The table covers 8 point defects in crystals that contain magnesium. For each one it lists the maximum shift of a host atom, outward shift of the neighbours and defect formation energy, as calculated in VASP with PBE.

```
crystal	crystal structure	defect	max. shift of a host atom (Å)	mean outward shift of neighbours (Å)	defect formation energy (eV)
Mg4SiGe	R-3m	Ge-on-Mg antisite (next to 3 Ge and 1 Si), +1.6% biaxial strain in the (0001) plane, cell of 24 atoms	0.04	0.01	1.08
Mg2Zr3O8	P6_3mc	O vacancy (next to 1 Mg and 3 Zr), cell of 25 atoms	0.16	-0.03	6.81
MgF2	Imma	F vacancy (3-fold site), cell of 23 atoms	0.09	0.03	6.60
MgCd4Se5	R3m	Mg-on-Cd antisite (site 3 of 4), cell of 30 atoms	0.08	-0.07	-1.25
Mg3Zn2CdO6	P3m1	Mg-on-Zn antisite (site 1 of 2), cell of 36 atoms	0.04	-0.02	-2.43
Mg3Zn4O7	R3m	Mg vacancy (site 1 of 3), cell of 41 atoms	0.31	0.29	8.11
Mg2Zn3O5	R3m	Mg vacancy (site 1 of 2), cell of 29 atoms	0.32	0.30	8.11
CsMgCl3	P6_3/mmc	Cs vacancy, cell of 29 atoms	0.06	0.04	5.42
```

The 4 crystals that contain oxygen have a mean maximum shift of a host atom of 0.21 Å. For the others the mean is 0.07 Å. You will see that maximum shift of a host atom and defect formation energy tend to rise together: where the maximum shift of a host atom is larger, the defect formation energy is mostly higher as well. The Mg-on-Cd antisite in MgCd4Se5 and the Ge-on-Mg antisite in Mg4SiGe run against this: the Mg-on-Cd antisite in MgCd4Se5 has the larger maximum shift of a host atom (0.08 Å against 0.04 Å), yet its defect formation energy is lower (-1.25 eV against 1.08 eV).

The defect energies assume neutral defects and atoms exchanged with the pure elements.